## Data on crystals that contain gallium: elastic constant C11, mean nearest-neighbour distance and elastic constant C12

This table collects calculated elastic constant C11, mean nearest-neighbour distance and elastic constant C12 for 18 crystals that contain gallium, obtained with PET-OMat-S as implemented in UPET. Unlike the other columns, the mean atomic mass follows from the formula alone and was not calculated.

| crystal | structure | C11 (GPa) | mean atomic mass (u) | mean nearest-neighbour distance (Å) | C12 (GPa) |
|---|---|---|---|---|---|
| Ga12W | Im-3 | 77.4 | 79 | 2.782 | 38.0 |
| HfGa4 | Im-3m | 53.2 | 91 | 2.701 | 44.9 |
| YGa2 | P6/mmm | 162.3 | 76 | 2.685 | 46.8 |
| Ga3W2 | P4/m | 163.2 | 115 | 2.592 | 163.9 |
| Nb8GaNi2Si | P422 | 266.6 | 80 | 2.586 | 133.1 |
| Ga2InAs3 | P3m1 | 99.2 | 80 | 2.518 | 33.1 |
| GaCoCuRu | P4mm | 186.7 | 73 | 2.516 | 158.9 |
| LuGa2Ni2 | I4/mmm | 118.7 | 86 | 2.502 | 102.7 |
| Ga4Fe | Im-3m | 142.2 | 67 | 2.413 | 60.5 |
| AlGaInP3 | P6_3mc | 125.2 | 51 | 2.413 | 47.0 |
| AlGaS3 | R3c | 154.1 | 39 | 2.404 | 69.6 |
| Al4GaP5 | R3m | 153.1 | 33 | 2.384 | 49.6 |
| Ga2CS | P6_3/mmc | 223.1 | 46 | 2.299 | 77.3 |
| Sc5GaN6 | P-6m2 | 217.2 | 32 | 2.133 | 146.9 |
| GaIn2N3 | P3m1 | 226.4 | 57 | 2.071 | 83.6 |
| VGaC2 | P3m1 | 255.7 | 36 | 1.923 | 142.4 |
| MnGa2SiO6 | P-6m2 | 190.8 | 32 | 1.862 | 242.6 |
| ScGaB2N4 | P-42m | 296.5 | 24 | 1.745 | 161.4 |

In general, a higher elastic constant C11 goes with a higher elastic constant C12 in this table, though not in every case. Compared with LuGa2Ni2, YGa2 has the higher elastic constant C11 (162.3 GPa against 118.7 GPa), but its elastic constant C12, 46.8 GPa, is lower than the 102.7 GPa of LuGa2Ni2. The 3 crystals that contain nitrogen have a mean elastic constant C11 of 246.7 GPa, while the others average 158.1 GPa. YGa2 and Ga3W2 have nearly the same elastic constant C11 (162.3 GPa and 163.2 GPa) but clearly different values of elastic constant C12 (46.8 GPa and 163.9 GPa). Of all entries, ScGaB2N4 has the highest elastic constant C11 (296.5 GPa) and HfGa4 the lowest (53.2 GPa).